Mean nearest-neighbour distance, elastic constant C13, elastic constant C33 and minimum optical phonon frequency of crystals that contain tin

Each of the 17 crystals that contain tin in this table has its mean nearest-neighbour distance, elastic constant C13, elastic constant C33 and minimum optical phonon frequency from a PET-OMat-S calculation run in UPET.

```
crystal            mean nearest-neighbour distance (Å)  C13 (GPa)  C33 (GPa)  min. optical phonon at Γ (cm⁻¹)
Si5GeSnC5 (P3)                                    1.97       38.2     403.67                           139.16
Ge5SnN8 (I-4)                                     1.87      131.5     223.62                           106.54
GaCo3SnS2 (R-3m)                                  2.28       55.5     210.34                            85.80
Si2SnC5 (P3m1)                                    1.74       98.6     453.29                            76.10
AuSnBi (P3m1)                                     2.84       39.2      47.03                            74.20
Sn2PbC3 (P3m1)                                    2.21       39.8     239.50                            66.04
ScNbSn4 (I422)                                    2.96       25.4     120.56                            64.30
CoCu2AuSn4 (P3m1)                                 2.61       65.1     132.50                            56.87
AgAu2Sn (P4/mmm)                                  2.88       80.9     144.48                            54.39
Ni4CuAgSn2 (R3m)                                  2.57       96.6     203.58                            39.19
Si5Sn2 (R3m)                                      2.44       31.5     134.90                            37.59
Ni7Pd2Sn3 (P3m1)                                  2.55      103.3     240.42                            35.30
Si3Sn5 (R3m)                                      2.63       22.1      98.39                            34.78
Ge6SnPb (P3m1)                                    2.58       36.4      73.66                            22.62
HfGe2Sn (R3m)                                     2.67       46.0      81.73                            21.38
HoRu2Sn2 (I4/mmm)                                 2.76       96.9     153.91                           -35.04
Y2MgSnS6 (P-6m2)                                  2.54       55.0      73.00                          -115.03
```

The highest elastic constant C33 in the table belongs to Si2SnC5, at 453.29 GPa, and the lowest elastic constant C33 to AuSnBi, at 47.03 GPa. Crystals with a larger mean nearest-neighbour distance tend to have a lower elastic constant C33. AgAu2Sn and Y2MgSnS6 do not fit the pattern. The mean nearest-neighbour distance of AgAu2Sn, 2.88 Å, is larger than that of Y2MgSnS6, 2.54 Å, but its elastic constant C33 is higher: 144.48 GPa versus 73.00 GPa. The 3 crystals that contain carbon have a mean elastic constant C33 of 365.49 GPa, against 138.44 GPa for the rest. Imaginary phonon frequencies appear in the table as negative numbers. Any such entry means the structure, as shown, is not stable.